**Crystals that contain thallium: mean nearest-neighbour distance, density and formation energy**

The table below lists the mean nearest-neighbour distance, density and formation energy of 7 crystals that contain thallium, calculated at the r2SCAN level with the unnamed plane-wave code. Unlike the other columns, the mean atomic mass is fixed by the formula and not calculated.

```
crystal	structure	mean nearest-neighbour distance (Å)	mean atomic mass (u)	density (g/cm³)	formation energy (eV/atom)
Cs4TlCl5	I4	3.29	91.3	3.7	-2.03
NaTlTe2	I-4m2	3.20	120.6	6.2	-0.37
TlCu7O4	C2/m	1.90	59.4	6.8	-0.50
TlCu2Se2	I4/mmm	2.64	97.9	7.6	-0.32
TlBi	zinc blende	2.99	206.7	8.3	0.16
TlCuSnN2	P-4m2	2.29	82.9	7.6	0.68
TiTlCuN2	P-4m2	2.18	68.8	6.9	-0.38
```

The largest mean nearest-neighbour distance belongs to Cs4TlCl5 (3.29 Å) and the smallest to TlCu7O4 (1.90 Å). A larger mean nearest-neighbour distance tends to go with a higher mean atomic mass, although not in every case. This does not hold for every pair. Cs4TlCl5 has the larger mean nearest-neighbour distance (3.29 Å against 2.99 Å for TlBi), yet its mean atomic mass is lower: 91.3 u against 206.7 u.